We compute the maximum atomic spin moment and band gap on the k-point mesh of 10 crystals of three elements with r2SCAN, using VASP 6.6.1, and collect the results in the table. We take the crystal structures as relaxed with PBE+U and do not relax them again. Gaps under 0.1 eV are given as zero. The formula alone fixes the mean atomic mass, so the calculations do not affect it.

| crystal | structure | max. spin moment of an atom (μB) | mean atomic mass (u) | gap on the k-point mesh (eV) |
|---|---|---|---|---|
| Na3Mn2O4 | Fddd | 4.08 | 26.98 | 0.0 |
| Mn2Pb4O7 | Cmce | 3.70 | 80.82 | 0.6 |
| Cr7SbO12 | Cm | 3.11 | 33.89 | 0.3 |
| Cr6WO12 | R-3 | 2.92 | 36.20 | 0.7 |
| CoSbO3 | Pnma | 2.63 | 45.74 | 0.0 |
| CsCo2O3 | C2/m | 2.59 | 49.80 | 0.3 |
| CdCoO2 | Pbam | 2.55 | 50.84 | 0.0 |
| YNiF6 | P4_2/mcm | 2.23 | 32.70 | 0.6 |
| CsV3F10 | Pmma | 1.86 | 33.98 | 0.8 |
| Ni2Tc2O7 | I4_1/amd | 1.68 | 38.49 | 0.0 |

We find no clear link between the maximum atomic spin moment and the band gap on the k-point mesh in this set.